For 9 crystals that contain boron, the table reports the band gaps as calculated with WC in ABINIT. The crystal structures come from an earlier relaxation with a different method, r2SCAN. The mean atomic mass does not come from the calculations. It follows from the formula.

| crystal | mean atomic mass (u) | band gap (eV) |
|---|---|---|
| AlB2 (P6/mmm) | 16.20 | 0.00 |
| MoB (Cmcm) | 53.38 | 0.00 |
| Al2GaB2As5 (Imm2) | 51.99 | 0.34 |
| GaBPN (Pmn2_1) | 31.38 | 0.91 |
| K2ScBO4 (F-43m) | 24.74 | 2.97 |
| K2GaBO4 (F-43m) | 27.84 | 3.47 |
| ScBO3 (R-3c) | 20.75 | 4.22 |
| LuBO3 (R-3c) | 46.76 | 4.98 |
| BaAlBO3F2 (P-62c) | 32.64 | 6.29 |

Averaged over the 5 crystals that contain oxygen, the band gap is 4.39 eV. The remaining crystals average 0.31 eV. The mean atomic mass and the band gap show no clear relation in this table.